Computed band gap and effective electron mass of crystals that contain silver

For 9 crystals that contain silver, the table reports band gap and effective electron mass. All entries come from SCAN calculations run in VASP 6.6.1. Geometries come from an earlier relaxation with r2SCAN.

```
crystal          structure  band gap (eV)  electron mass (mₑ)
RbAgSe        half-Heusler            0.7                0.13
Ag2PtCl6             Fm-3m            1.7                0.53
Ag6AsPSe8               Pm            0.4                0.15
Cd2Ag4GeSnS8            Pm            0.8                0.14
AlInAg2W4O16            P2            2.3                3.11
CsAgMoS4             F-43m            2.0                1.46
K2TiAg2Te4        P4_2/mcm            1.0                1.00
Cu3AgBr4             P-43m            0.7                0.18
CsKTiAg2Te4           Pma2            1.1                1.03
```

Values of effective electron mass range from 0.13 mₑ for RbAgSe up to 3.11 mₑ for AlInAg2W4O16. As a rule, though not always, the entries with a larger effective electron mass also show a larger band gap. For Ag6AsPSe8 (effective electron mass 0.15 mₑ, band gap 0.4 eV) and RbAgSe (effective electron mass 0.13 mₑ, band gap 0.7 eV), the tendency fails: the larger effective electron mass belongs to Ag6AsPSe8, yet its band gap is smaller.

Calculations like these say nothing about whether all the crystals can be made. Some of them exist only on paper.